For 10 crystals that contain zinc, the table gives the volume per atom, density and bulk modulus as we calculate them with PET-MAD-S 1.6, using UPET. The mean atomic mass does not come from the calculations: it follows from the formula.

| crystal | structure | mean atomic mass (u) | volume per atom (Å³) | density (g/cm³) | bulk modulus (GPa) |
|---|---|---|---|---|---|
| Zn4SiGeSn2N8 | P1 | 44.5 | 12.1 | 6.113 | 165.88 |
| VZn6Mo | P4/mmm | 67.4 | 13.7 | 8.168 | 133.66 |
| ZnAl6Pd | Pmmm | 41.7 | 15.2 | 4.557 | 94.44 |
| Mg3Zn3Cd4Hg2S12 | P31m | 62.7 | 23.3 | 4.466 | 61.07 |
| MgZn3Cd2Hg2Se8 | Cm | 92.4 | 26.3 | 5.835 | 51.97 |
| Zn5CdTe3Se3 | P31m | 88.3 | 26.6 | 5.514 | 50.33 |
| Zn3Cd2Te4Se | Imm2 | 101.0 | 29.8 | 5.626 | 44.73 |
| ZnCd4Te5 | Imm2 | 115.3 | 33.8 | 5.672 | 39.29 |
| ZnCd4Te5 | R3m | 115.3 | 33.8 | 5.661 | 39.26 |
| Cs4ZnCl6 | Im-3m | 73.6 | 41.9 | 2.919 | 13.19 |

As a tendency, the table pairs a larger volume per atom with a lower bulk modulus. For the remaining crystals the mean bulk modulus is 101.79 GPa, while for the 6 that contain cadmium it is 47.77 GPa.